**Maximum shift of a host atom and outward shift of the neighbours of point defects in crystals that contain magnesium**

For 10 point defects in crystals that contain magnesium, maximum shift of a host atom and outward shift of the neighbours were calculated with PET-OMat-S+D3(BJ) using UPET. The results are tabulated below.

| crystal | crystal structure | defect | max. shift of a host atom (Å) | mean outward shift of neighbours (Å) |
|---|---|---|---|---|
| Mg2SiSnN4 | I-4 | Mg vacancy (site 2 of 2), cell of 31 atoms | 0.198 | 0.20 |
| Mg3ZnO4 | P-42m | Mg vacancy (site 2 of 2), −1% biaxial strain in the (001) plane, cell of 31 atoms | 0.195 | 0.19 |
| MgGa2GeN4 | I-4 | Mg vacancy, cell of 31 atoms | 0.152 | 0.15 |
| Mg2ZnAsP | P3m1 | As-on-Zn antisite, cell of 30 atoms | 0.247 | 0.15 |
| MgTiAlInN4 | P3m1 | Mg vacancy, cell of 31 atoms | 0.099 | 0.03 |
| MgGeN2 | P3m1 | Mg vacancy, cell of 35 atoms | 0.076 | 0.01 |
| MgZnCl4 | P2/m | Cl vacancy (next to 1 Mg and 2 Zn), cell of 23 atoms | 0.457 | 0.00 |
| MgZn2O3 | Immm | Mg-on-Zn antisite, cell of 30 atoms | 0.030 | −0.03 |
| MgZnCd2S4 | Pm | Mg vacancy, −1.2% biaxial strain in the (001) plane, cell of 31 atoms | 0.460 | −0.15 |
| MgZnCd2Te4 | I-4 | Mg vacancy, cell of 31 atoms | 0.311 | −0.31 |

There is no evident relation between the outward shift of the neighbours and the maximum shift of a host atom among the crystals listed. Separating the 6 crystals that contain zinc gives a mean maximum shift of a host atom of 0.283 Å for them and 0.131 Å for the rest.